I calculated the density of states near the Fermi level, formation energy and density of 6 crystals that contain magnesium with AM05, using VASP, and the values are collected in the table below.

```
crystal     structure  DOS within 0.2 eV of the Fermi level (states/eV per atom)  formation energy (eV/atom)  density (g/cm³)
BaMgIn3         I-4m2                                                        0.3                       -0.38              5.8
BaMgAl3         I-4m2                                                        0.4                       -0.15              3.3
BaMgSi3         I-4m2                                                        0.3                       -0.20              3.8
LiMgSb   half-Heusler                                                        0.2                       -0.35              4.0
BaMgGa3         I-4m2                                                        0.4                       -0.40              5.3
BaMgGa         P4/nmm                                                        0.8                       -0.30              4.3
```

As far as I can see, density tends to drop as formation energy rises in this set. I'd point out BaMgIn3 and BaMgGa3 as a counterexample. BaMgIn3 has a formation energy of -0.38 eV/atom and BaMgGa3 one of -0.40 eV/atom, while their densities are 5.8 g/cm³ and 5.3 g/cm³, so the density of BaMgIn3 is higher. When only one element is replaced by the next one down its group, the formation energy goes up and down: BaMgAl3 -0.15 eV/atom, BaMgGa3 -0.40 eV/atom, BaMgIn3 -0.38 eV/atom. BaMgAl3 comes out on top in formation energy at -0.15 eV/atom, while BaMgGa3 sits at the bottom with -0.40 eV/atom.